For 9 crystals of space group P4/mmm that contain molybdenum, the density, formation energy, elastic constant C12 and minimum optical phonon frequency were calculated at the SevenNet-0 level using SevenNet. The results are collected in the following table.

\begin{tabular}{lrrrr}
\hline
crystal & density (g/cm³) & formation energy (eV/atom) & C12 (GPa) & min. optical phonon at Γ (cm⁻¹) \\
\hline
TiCo6Mo & 8.879 & -0.166 & 118 & 99.77 \\
Al5CuWMo & 6.707 & -0.219 & 156 & 80.82 \\
TaW2Mo & 16.231 & -0.172 & 243 & 68.11 \\
AlCo2Mo & 8.137 & -0.220 & 95 & 64.01 \\
Ti2Co5NiMo2 & 8.424 & -0.146 & 204 & 60.12 \\
HfNbCr2Mo4 & 9.928 & 0.008 & 168 & 51.19 \\
HfTa2NbMo4 & 12.209 & -0.256 & 198 & 41.47 \\
Nb4WMo5 & 10.193 & -0.178 & 207 & 37.10 \\
HfNbRu2Mo4 & 10.955 & -0.134 & 189 & 20.77 \\
\hline
\end{tabular}

In general, the higher the elastic constant C12, the higher the density, although the trend is not strict. Compare Ti2Co5NiMo2 and HfNbCr2Mo4: the elastic constant C12 is 204 GPa for Ti2Co5NiMo2 and 168 GPa for HfNbCr2Mo4, so Ti2Co5NiMo2 has the higher elastic constant C12. Its density, however, is lower: 8.424 g/cm³ against 9.928 g/cm³. The 3 crystals that contain cobalt have a mean elastic constant C12 of 139 GPa. The others have a mean of 194 GPa.